This table gives calculated values, not measured ones: the mean nearest-neighbour distance, net spin moment per atom and density of 9 crystals of space group P4/mmm, obtained with optB88-vdW in SIESTA. Unlike the other columns, the mean atomic mass requires no calculation beyond the formula.

```
crystal	mean nearest-neighbour distance (Å)	mean atomic mass (u)	net moment per atom (μB)	density (g/cm³)
MnGa	2.6500	62.3	1.25	7.69
Ba2TaRuO6	2.1700	65.3	0.08	7.93
FeCo2Ni	2.4895	58.1	1.59	8.74
Ca2CoAg	2.9949	61.7	0.15	4.72
TiCo2Ni	2.5354	56.1	0.36	8.06
MnCo2Ni	2.4783	57.9	0.95	8.91
Co2NiRu	2.5381	69.4	0.91	9.92
Co2NiCu	2.4625	60.0	0.98	8.93
CoIr	2.5971	125.6	0.48	16.46
```

The largest net spin moment per atom belongs to FeCo2Ni (1.59 μB), the smallest to Ba2TaRuO6 (0.08 μB). Sorting by density leaves the net spin moment per atom without a recognizable pattern. The density hardly separates FeCo2Ni (8.74 g/cm³) from MnCo2Ni (8.91 g/cm³), while the net spin moment per atom does: 1.59 μB against 0.95 μB.